## Table of electron affinity and minimum direct gap for films that contain silicon

Below are the electron affinity and minimum direct gap for 8 films that contain silicon. I obtained every value from PBE calculations run in CP2K.

```
crystal         crystal structure              film  electron affinity (eV)  minimum direct gap (eV)
TiSiC2(11-20)                P3m1             6.5 Å                   3.362                      0.8
SiGe2Sn(11-20)               P3m1   8.3 Å, H-capped                   3.144                      1.5
Si3Ge(001)                   P2/m  20.3 Å, H-capped                   3.697                      0.7
Si2Ge(100)                   C2/m  11.8 Å, H-capped                   3.524                      1.2
GeSiC2(110)                 I-42d   7.9 Å, H-capped                   2.512                      2.4
TaSi2BiO8(100)              I-4m2             6.9 Å                   3.898                      2.9
SiC(110)              zinc blende  10.8 Å, H-capped                   3.070                      2.1
SrSiN2(010)                P2_1/c             3.6 Å                   1.526                      1.5
```

Of the crystals in the table, TaSi2BiO8(100) has the largest minimum direct gap (2.9 eV) and Si3Ge(001) the smallest minimum direct gap (0.7 eV). I looked for a trend between electron affinity and minimum direct gap but found none that is clear in these data.